Elemental crystals: calculated density and volume per atom

The density and volume per atom of 19 elemental crystals have been calculated with BLYP, using the unnamed plane-wave code. The results are collected in the following table.

```
crystal	density (g/cm³)	volume per atom (Å³)
Re (hcp)	19.9	15.53
Re (P6/mmm)	19.6	15.81
Pt (fcc)	19.5	16.64
W (Pm-3n)	18.0	16.93
Hf (bcc)	12.9	22.90
Nb (bcc)	8.2	18.89
Fe (bcc)	7.9	11.80
V (Pm-3n)	6.0	14.11
La (hcp)	5.7	40.62
Se (P6/mmm)	5.3	24.61
Ti (P6/mmm)	4.5	17.54
Ti (P6_3/mmc)	4.4	17.90
As (diamond)	4.0	30.72
Se (diamond)	3.8	34.22
Sc (Pm-3m)	2.8	26.96
Al (P6/mmm)	2.4	18.49
Sr (Pm-3m)	2.3	62.40
Cs (bcc)	1.8	124.28
Rb (I4/mmm)	1.5	95.35
```

- The largest volume per atom in the table is found for Cs (124.28 Å³), the smallest for Fe (11.80 Å³).
- A tendency is seen for the volume per atom to fall as the density rises: a higher density mostly goes with a smaller volume per atom.
- An exception is found in La and Al: the density of La is higher (5.7 g/cm³ against 2.4 g/cm³), yet its volume per atom is larger (40.62 Å³ against 18.49 Å³).
- A larger volume per atom is found for La than for Al, yet La is the denser. Density equals the mean atomic mass divided by the volume per atom, and the mean atomic mass of La, 139 u, is sufficiently higher than that of Al, 27 u, to explain this.